I calculated the work function and surface energy for 9 films with (111) faces with PBE, using PySCF 2.15.1, and list the results below.

| crystal | crystal structure | film | work function (eV) | surface energy (J/m²) |
|---|---|---|---|---|
| Cs2MoCl6(111) | Fm-3m | 18.4 Å | 5.0 | 0.08 |
| Ag3Au(111) | Cu3Au type | 4.8 Å | 4.8 | 0.71 |
| Cu(111) | fcc | 4.2 Å | 4.7 | 1.23 |
| Ag(111) | fcc | 16.8 Å | 4.5 | 0.77 |
| TaAg3(111) | Cu3Au type | 7.2 Å | 4.4 | 1.06 |
| AgSn2(111) | fluorite | 11.8 Å | 4.1 | 0.41 |
| W(111) | bcc | 6.4 Å | 4.0 | 3.76 |
| In2Au(111) | antifluorite | 15.5 Å | 3.9 | 0.47 |
| La3Sn(111) | Cu3Au type | 5.8 Å | 3.0 | 0.73 |

In this set, knowing the work function of a crystal tells little about its surface energy.